## Computed distance to the site's neighbours and change in volume per atom across point defects in crystals that contain nickel

Below are the distance to the site's neighbours and change in volume per atom for 18 point defects in crystals that contain nickel, calculated with PET-OMat-S as implemented in UPET.

\begin{tabular}{lrrrr}
\hline
crystal & crystal structure & defect & mean distance to neighbours (Å) & change in volume (\%) \\
\hline
Al2NiRu & P4mm & 8.33\% Sn & 2.797 & 2.327 \\
Ni3Cu3Sn2 & P-6m2 & 11.1\% Ag & 2.740 & 1.959 \\
FeNiPt2 & P4/mmm & 25\% Mn & 2.702 & 0.506 \\
Al4Ni3 & R-3m & 8.33\% Au & 2.696 & 2.348 \\
CoNiPdPt & Pmmm & 12.5\% Al & 2.684 & 0.569 \\
Al5Ni3 & C2/m & Ga-doped, cell of 32 atoms & 2.667 & 0.120 \\
NiPt3Si4 & Pm & 12.5\% As & 2.653 & 2.067 \\
AlNi & P3m1 & 16.7\% Fe & 2.638 & 0.834 \\
Fe2NiPt & Cmmm & 12.5\% Co & 2.615 & 0.029 \\
Ni3Pt & Cmmm & 8.33\% Cu & 2.599 & 0.469 \\
Fe5CoNi2Pt2 & Pmm2 & 10\% Cu & 2.593 & -0.245 \\
MnFe2Ni9 & P4/mmm & 11.1\% Co & 2.502 & -0.087 \\
Ni & hcp & 4.17\% Cu & 2.497 & 0.312 \\
HfCoNiSi2 & I-4m2 & 11.1\% Au & 2.424 & 1.539 \\
Ni4Si3Ge & Amm2 & 16.7\% Al & 2.423 & 0.848 \\
LaNi2P2 & I4/mmm & Zn-doped, cell of 25 atoms & 2.404 & 2.616 \\
HfNi2Si2 & I4/mmm & Ge-doped, cell of 45 atoms & 2.333 & 0.478 \\
AlTlNi6N2 & P4/mmm & 8.33\% Zn & 2.041 & 2.618 \\
\hline
\end{tabular}

In this table the distance to the site's neighbours and the change in volume per atom show no clear relation to each other. Al2NiRu with 8.33% Sn has the largest distance to the site's neighbours in the table at 2.797 Å, while AlTlNi6N2 with 8.33% Zn has the smallest at 2.041 Å.